**Calculated density of states near the Fermi level, electron mean free path at 300 K and phonon-limited resistivity at 300 K for crystals that contain indium**

Values of density of states near the Fermi level, electron mean free path at 300 K and phonon-limited resistivity at 300 K were calculated for 13 crystals that contain indium using r2SCAN in the unnamed plane-wave code and are tabulated here. Mean atomic masses are taken from the chemical formulas, not from the calculations.

```
crystal                DOS within 0.2 eV of the Fermi level (states/eV per atom)  electron mean free path at 300 K (nm)  mean atomic mass (u)  resistivity from phonons at 300 K (μΩ cm)
La3InO (Pm-3m)                                                              0.63                                   7.94                109.51                                         25
In2Ni2Au (P3m1)                                                             0.50                                  10.54                108.80                                         10
InAg7 (Fm-3m)                                                               0.19                                  28.61                108.74                                          4
InNiSn (half-Heusler)                                                       0.34                                  17.87                 97.41                                          6
In3Ni2Ag (Cmmm)                                                             0.48                                  11.49                 94.95                                         12
InCu4Au (F-43m)                                                             0.36                                  10.31                 94.33                                         10
In3CoNi2 (Cmmm)                                                             0.56                                  11.83                 86.80                                         12
InCu6Sn (Fm-3m)                                                             0.27                                  15.01                 76.85                                          6
V2In (I4/mmm)                                                               0.64                                   7.52                 72.23                                         16
Ti2In (P6_3/mmc)                                                            1.19                                   1.71                 70.18                                         78
InCu7 (Fm-3m)                                                               0.23                                  22.65                 69.96                                          4
V2InN (P6_3/mmc)                                                            0.75                                   2.32                 57.68                                         51
Sc3InN (Pm-3m)                                                              0.47                                   9.80                 52.74                                         21
```

The density of states near the Fermi level ranges from 0.19 states/eV per atom for InAg7 to 1.19 states/eV per atom for Ti2In. As a rule, the density of states near the Fermi level rises as the phonon-limited resistivity at 300 K rises, although individual crystals deviate.

The tendency does not hold for Sc3InN and In3CoNi2. Although Sc3InN has a higher phonon-limited resistivity at 300 K (21 μΩ cm against 12 μΩ cm), its density of states near the Fermi level is lower (0.47 states/eV per atom against 0.56 states/eV per atom). Averaged over the 3 crystals that contain copper, the density of states near the Fermi level is 0.29 states/eV per atom. For the rest of the table the mean is 0.57 states/eV per atom.